The table lists the Young's modulus, Grüneisen parameter and entropy at 298 K of 12 crystals of space group P6_3/mmc, calculated with PET-OMAD-S in UPET 0.3.1. The mean atomic mass was not a result of the calculations but followed from the chemical formula.

```
crystal  mean atomic mass (u)  Young's modulus (GPa)  Grüneisen parameter at 300 K  entropy at 298 K (J/(K·mol of atoms))
K3Bi                     81.6                     16                           1.2                                  53.49
K3Sb                     59.8                     16                           1.6                                  51.35
Na3Sb                    47.7                     31                           1.2                                  42.47
SrMg2                    45.4                     32                           1.6                                  39.90
BaO                      76.7                     44                           1.2                                  34.64
Au                      197.0                     62                           3.3                                  48.63
InAgO2                   63.7                     84                           1.1                                  27.31
LiZn3                    50.8                     90                           2.4                                  33.33
InAuO2                   85.9                    106                           0.9                                  26.98
HfAlPd2                 104.6                    149                           1.7                                  34.12
CoAgO2                   49.7                    170                           1.3                                  18.52
KNbO2                    41.0                    219                           1.6                                  19.58
```

The largest Grüneisen parameter in the table was found for Au, at 3.3, and the smallest for InAuO2, at 0.9. The values gave no indication of a clear link between the entropy at 298 K and the Grüneisen parameter. Averaged over the 5 crystals that contain oxygen, the Grüneisen parameter was 1.2. The remaining crystals averaged 1.9.